Using GPAW and rSCAN, the band gaps were calculated for 18 crystals of space group Pmm2, as listed in the table below. Before these calculations, all structures had been relaxed with PBEsol. The mean atomic mass needs no calculation, since the formula alone fixes it.

| crystal | band gap (eV) | mean atomic mass (u) |
|---|---|---|
| TaInSeS | 0.000 | 101.70 |
| Ti3NbSi8 | 0.000 | 38.43 |
| AlInSbAs | 0.585 | 84.62 |
| Ba2TiSnO6 | 2.799 | 53.72 |
| AlInSbP | 0.631 | 73.63 |
| HfTiZn2Cd2Pd2 | 0.000 | 99.35 |
| ZrSiGe2 | 0.000 | 66.14 |
| SrZrTiPbO6 | 2.708 | 52.99 |
| Sc2GaInN4 | 2.026 | 41.31 |
| MgZnCd2Te4 | 1.720 | 103.11 |
| AlInAsP | 1.477 | 61.92 |
| GaInAsN | 0.000 | 68.37 |
| GaIn3SbP3 | 0.188 | 78.61 |
| SiGe2C | 0.000 | 46.34 |
| SiGe2Pb | 0.000 | 95.14 |
| AlGaIn2As4 | 0.751 | 78.25 |
| AlGaIn2Sb4 | 0.522 | 101.67 |
| Si2GeSn | 0.000 | 61.88 |

On average, the band gap comes to 0.000 eV for the 5 crystals that contain silicon and to 1.031 eV for the remaining ones. The band gap and the mean atomic mass vary largely independently of each other across the table.

Calculations of this kind do not show whether all of these crystals can actually be made, and some of them exist only on paper.